## Defect formation energy and maximum shift of a host atom computed for point defects in crystals that contain sodium

Values of defect formation energy and maximum shift of a host atom for 16 point defects in crystals that contain sodium follow. They were calculated with PBEsol in VASP.

| crystal | crystal structure | defect | defect formation energy (eV) | max. shift of a host atom (Å) |
|---|---|---|---|---|
| Na2Be3S4 | P-6m2 | O interstitial, cell of 28 atoms | -2.43 | 0.982 |
| NaLiNb2O6 | R3 | Na-on-Li antisite, cell of 40 atoms | 0.38 | 0.133 |
| Na3BiSe4 | I-43m | Bi vacancy, cell of 31 atoms | 0.43 | 2.408 |
| Na3In2Ag | Fd-3m | Na vacancy, cell of 23 atoms | 0.69 | 0.126 |
| Na2Zn2SbAs | P4mm | Na interstitial, cell of 25 atoms | 1.19 | 0.430 |
| NaLiAu2Ge2 | Imm2 | Au vacancy, cell of 23 atoms | 1.30 | 0.165 |
| NaCuO2 | Cmcm | O vacancy, cell of 31 atoms | 1.96 | 0.165 |
| NaSbO2 | C2/c | Na vacancy, cell of 31 atoms | 3.13 | 0.246 |
| Na3SbO3 | I-43m | Na vacancy, cell of 27 atoms | 3.23 | 0.275 |
| Na3AgS2 | Ibam | S vacancy, cell of 23 atoms | 3.32 | 0.293 |
| Na2Cd3S4 | P-43m | Na vacancy (site 2 of 2), cell of 35 atoms | 3.59 | 0.120 |
| Na3Cu5O4 | Cm | O vacancy (next to 2 Cu), cell of 23 atoms | 3.85 | 0.216 |
| NaCuSe | P4/nmm | Xe interstitial, cell of 25 atoms | 4.96 | 2.389 |
| K4NaCl5 | Immm | K vacancy (site 2 of 2), cell of 29 atoms | 5.25 | 0.194 |
| Cs2NaBiF6 | P4/mmm | Cs vacancy, cell of 29 atoms | 5.49 | 0.261 |
| K2NaAlF6 | Fm-3m | K vacancy, cell of 39 atoms | 6.55 | 0.116 |

The Bi vacancy in Na3BiSe4 has the largest maximum shift of a host atom (2.408 Å), the K vacancy in K2NaAlF6 the smallest maximum shift of a host atom (0.116 Å). Across the table, defect formation energy and maximum shift of a host atom vary without a clear relation.

All defects are neutral. Their energies are for atoms exchanged with the pure elements.